# The volume per atom and elastic constant C12 of crystals of two elements

For 12 crystals of two elements, the table gives the volume per atom and elastic constant C12 as r2SCAN calculations in VASP yield them.

| crystal | structure | volume per atom (Å³) | C12 (GPa) |
|---|---|---|---|
| SrTe | rock salt | 37.79 | 11 |
| PbO | P4_2/mmc | 19.72 | 16 |
| HfS2 | Fd-3m | 22.95 | 33 |
| CdTe | zinc blende | 35.26 | 35 |
| Ag2O | Pn-3m | 17.91 | 83 |
| Fe3As | Cu3Au type | 12.73 | 131 |
| NbSi2 | I4/mmm | 14.73 | 136 |
| VMo | CsCl type | 14.33 | 160 |
| FeRh | CsCl type | 13.40 | 175 |
| Hf2Co | I4/mcm | 17.68 | 175 |
| WC | rock salt | 10.44 | 193 |
| ZrCo3 | Cu3Au type | 12.90 | 202 |

The table shows a tendency for the volume per atom to decrease as the elastic constant C12 increases. One exception involves Hf2Co and Fe3As. Although Hf2Co has the higher elastic constant C12, with 175 GPa against 131 GPa, its volume per atom of 17.68 Å³ is larger than that of Fe3As, 12.73 Å³. The comparison of CdTe with PbO gives a further counterexample. Here CdTe has the higher elastic constant C12 (35 GPa against 16 GPa), and its volume per atom nonetheless is larger (35.26 Å³ against 19.72 Å³).